We ran PET-OMat-S calculations in UPET 0.3.1 on 6 crystals of space group P-3m1 that contain nickel, and what you see in the table are the resulting formation energy and volume per atom. The mean atomic mass is set by the formula alone, and the calculations don't enter into it.

```json
[
  {"crystal": "NiAuSb2", "formation energy (eV/atom)": -0.1843, "mean atomic mass (u)": 124.8, "volume per atom (Å³)": 20.905},
  {"crystal": "NiAgSb2", "formation energy (eV/atom)": -0.1236, "mean atomic mass (u)": 102.5, "volume per atom (Å³)": 20.892},
  {"crystal": "NiCuSb2", "formation energy (eV/atom)": -0.1457, "mean atomic mass (u)": 91.4, "volume per atom (Å³)": 18.729},
  {"crystal": "In3Ni2", "formation energy (eV/atom)": -0.1685, "mean atomic mass (u)": 92.4, "volume per atom (Å³)": 18.181},
  {"crystal": "AlNi", "formation energy (eV/atom)": -0.1700, "mean atomic mass (u)": 42.8, "volume per atom (Å³)": 12.887},
  {"crystal": "MnFeNi2Ge2", "formation energy (eV/atom)": -0.2028, "mean atomic mass (u)": 62.2, "volume per atom (Å³)": 12.320}
]
```

Among these crystals, NiAuSb2 has the largest volume per atom, 20.905 Å³, while MnFeNi2Ge2 has the smallest, 12.320 Å³. There's a tendency here. Where the volume per atom is larger, the mean atomic mass is usually higher as well. If you compare NiCuSb2 with In3Ni2, it goes against the trend. NiCuSb2 has the larger volume per atom (18.729 Å³ against 18.181 Å³), and still its mean atomic mass (91.4 u) is lower than that of In3Ni2 (92.4 u). If we go down the group in the series NiCuSb2 18.729 Å³, NiAgSb2 20.892 Å³, NiAuSb2 20.905 Å³, the volume per atom keeps rising.